### Electron affinity, ionisation energy and mean nearest-neighbour distance in films that contain molybdenum

The table lists the electron affinity, ionisation energy and mean nearest-neighbour distance of 6 films that contain molybdenum, all calculated with r2SCAN in VASP.

```
crystal,crystal structure,film,electron affinity (eV),ionisation energy (eV),mean nearest-neighbour distance (Å)
NaMoO3F(010),P2_1/m,3.7 Å,4.206,8.4,1.8659
HfMoO5(010),Cm,3.8 Å,4.248,7.1,1.8515
KAlMo2O8(10-10),P-3m1,4.9 Å,5.957,6.5,1.8005
HfMoN2O2(110),C2/m,3.7 Å,4.246,6.1,1.8979
Ba2CaMoO6(110),Fm-3m,8.8 Å,3.112,5.3,2.1187
MoO2(001),Fd-3m,8.1 Å,4.144,4.4,1.9448
```

The ionisation energy is highest for NaMoO3F(010) and lowest for MoO2(001): 8.4 eV against 4.4 eV. Crystals with a higher ionisation energy mostly have a smaller mean nearest-neighbour distance. The tendency fails for NaMoO3F(010) against KAlMo2O8(10-10): the ionisation energy of NaMoO3F(010) is higher (8.4 eV versus 6.5 eV), and still its mean nearest-neighbour distance is larger (1.8659 Å versus 1.8005 Å).